Below are calculated values of the lattice parameter c, density of states near the Fermi level and volume per atom for 6 crystals of the NiAs type. The method throughout was vdW-DF-C09, run in SIESTA 5.4.2. The mean atomic mass given in the table is simply taken from the formula of each crystal.

```
crystal	c (Å)	DOS within 0.2 eV of the Fermi level (states/eV per atom)	volume per atom (Å³)	mean atomic mass (u)
PdSb	5.65	0.46	20.7	114.1
HfN	5.42	0.26	11.5	96.2
ZrN	5.48	0.27	11.9	52.6
NiS	5.15	0.64	13.0	45.4
TiN	5.10	0.36	9.4	30.9
SiC	4.79	0.13	8.6	20.0
```

Where the lattice parameter c is larger, the mean atomic mass is mostly higher as well, though not in every case. Compare ZrN and HfN. Although ZrN has the larger lattice parameter c (5.48 Å, with 5.42 Å for HfN), its mean atomic mass is lower, at 52.6 u against 96.2 u. Replacing one element by its heavier neighbour in the same group does not shift the lattice parameter c consistently one way, as TiN 5.10 Å, ZrN 5.48 Å, HfN 5.42 Å shows.